For 9 crystals of space group R32, the band gaps were calculated with r2SCAN using GPAW, and the results are collected in the table below. Each crystal structure was first relaxed with PBE, and the calculations were then performed on the relaxed structures. The mean atomic mass needs no calculation, since it follows from the formula alone.

```
crystal    mean atomic mass (u)  band gap (eV)
KBe2BO3F2                  17.1          6.621
LiMgOs2O6                  50.8          0.000
LaYAl2O6                   37.8          5.126
AlInSe3                    75.7          0.468
AlGaO3                     28.9          4.471
ScGaO3                     32.5          4.277
TiAl2PbO6                  40.5          1.040
LiCuOs2O6                  54.7          0.000
AlInS3                     47.6          1.883
```

As the mean atomic mass becomes higher, the band gap mostly becomes smaller, with some exceptions. AlInSe3 and LiMgOs2O6 go against this tendency. The mean atomic mass is higher for AlInSe3 (75.7 u) than for LiMgOs2O6 (50.8 u), whereas the band gap of AlInSe3, 0.468 eV, is larger than that of LiMgOs2O6, 0.000 eV.